Volume per atom and lattice parameter c in a set of crystals of space group I-42m that contain sulfur

Listed here are 7 crystals of space group I-42m that contain sulfur with their volume per atom and lattice parameter c, calculated at the PBEsol level using ABINIT. I obtained the mean atomic mass from the formula, not from the calculations.

```
crystal    mean atomic mass (u)  volume per atom (Å³)   c (Å)
KAg2PS4                   51.76                21.950   8.291
TiCu4S4                   47.81                16.690  10.475
LiAg2PS4                  47.74                20.604  10.526
TlAg2PS4                  72.42                21.780   8.108
TiAg4S4                   67.51                21.024  10.849
ZnAg2SnS4                 66.01                22.269  11.887
NaAg2PS4                  49.74                21.738   9.395
```

The lattice parameter c ranges from 8.108 Å for TlAg2PS4 to 11.887 Å for ZnAg2SnS4. I find no clear connection between the mean atomic mass and the lattice parameter c of these crystals. The 4 crystals that contain phosphorus have a mean lattice parameter c of 9.080 Å, and the others one of 11.070 Å. The series LiAg2PS4 10.526 Å, NaAg2PS4 9.395 Å, KAg2PS4 8.291 Å differs in one element only, taken from successive rows of one group. Along it, the lattice parameter c falls each time.